The table below lists the maximum atomic spin moment and maximum gap near the Fermi level of 16 point defects in crystals that contain zirconium, as calculated with PBEsol in SIESTA. Before these calculations, the crystal structures had been relaxed with a different method, PBE.

| crystal | crystal structure | defect | max. spin moment of an atom (μB) | max. gap near the Fermi level (eV) |
|---|---|---|---|---|
| ZrHf2MoO8 | Amm2 | O vacancy (site 4 of 6), cell of 23 atoms | 2.49 | 1.431 |
| ZrHfO4 | P-4m2 | Zr vacancy, cell of 23 atoms | 0.69 | 3.198 |
| Zr3GeO8 | I-42m | Nb-doped, cell of 24 atoms | 0.69 | 3.112 |
| ZrHfTi2O8 | I-4 | Ti vacancy (site 1 of 2), cell of 23 atoms | 0.65 | 2.458 |
| Li2ZrMoO6 | R3 | Mo-on-Zr antisite, cell of 40 atoms | 0.58 | 2.096 |
| Zr2HfTiO8 | I-4 | Zr vacancy (4-fold site), cell of 23 atoms | 0.53 | 2.838 |
| ZrHf3O8 | Pmm2 | N-doped, cell of 24 atoms | 0.53 | 2.890 |
| Zr3N2O3 | Cmc2_1 | 25% C | 0.51 | 1.700 |
| BaZrO3 | I4/mcm | Zr vacancy, cell of 29 atoms | 0.51 | 2.718 |
| Zr3Hf3N4O6 | Cm | 12.5% C | 0.40 | 1.940 |
| ZrTiPb2O6 | Pmm2 | 25% Bi | 0.38 | 2.257 |
| Li2ZrO3 | C2/c | Pb-doped, cell of 36 atoms | 0.35 | 2.794 |
| ZrTi2Pb3O9 | Cmm2 | Sb-doped, cell of 30 atoms | 0.26 | 1.178 |
| ZrO2 | P2_1/c | Cl-doped, cell of 24 atoms | 0.25 | 3.376 |
| ZrTiO4 | I-4m2 | In-doped, cell of 30 atoms | 0.18 | 2.659 |
| ZrHfGe2O8 | I-4 | Al-doped, cell of 24 atoms | 0.12 | 3.729 |

The values for maximum atomic spin moment and maximum gap near the Fermi level appear unrelated in this table. Looking at the maximum atomic spin moment column, the O vacancy in ZrHf2MoO8 stands at the top with 2.49 μB, whereas Al-doped ZrHfGe2O8, at 0.12 μB, has the smallest maximum atomic spin moment of the table.